For 7 crystals that contain sulfur, the minimum optical phonon frequency, density and mean nearest-neighbour distance were calculated with PBE+D3 using CP2K. The results are given below.

| crystal | min. optical phonon at Γ (cm⁻¹) | density (g/cm³) | mean nearest-neighbour distance (Å) |
|---|---|---|---|
| Al2CuAgS4 (I-4) | 68 | 3.771 | 2.2951 |
| Cd2Hg2TeS3 (P3m1) | 18 | 6.284 | 2.5939 |
| LiSbS2 (R-3m) | 47 | 3.937 | 2.7091 |
| Sb2S3 (R-3m) | 58 | 4.622 | 2.7340 |
| Zn4Bi2S (P4/mmm) | −220 | 6.848 | 2.7563 |
| Bi2S3 (R-3m) | 43 | 6.552 | 2.8056 |
| Bi3Te2S (P-3m1) | 17 | 7.832 | 3.0197 |

Crystals with a higher density tend to have a lower minimum optical phonon frequency. The tendency does not hold for Sb2S3 and LiSbS2. The density of Sb2S3 is higher, 4.622 g/cm³ against 3.937 g/cm³, but its minimum optical phonon frequency, 58 cm⁻¹, is higher than that of LiSbS2, 47 cm⁻¹.

The 3 crystals that contain bismuth have a mean minimum optical phonon frequency of −53 cm⁻¹, the others one of 48 cm⁻¹. The highest minimum optical phonon frequency in the table belongs to Al2CuAgS4, at 68 cm⁻¹. The lowest minimum optical phonon frequency belongs to Zn4Bi2S, at −220 cm⁻¹.

Imaginary phonon frequencies appear in the table as negative values. Their presence means that the structure is not stable in this form.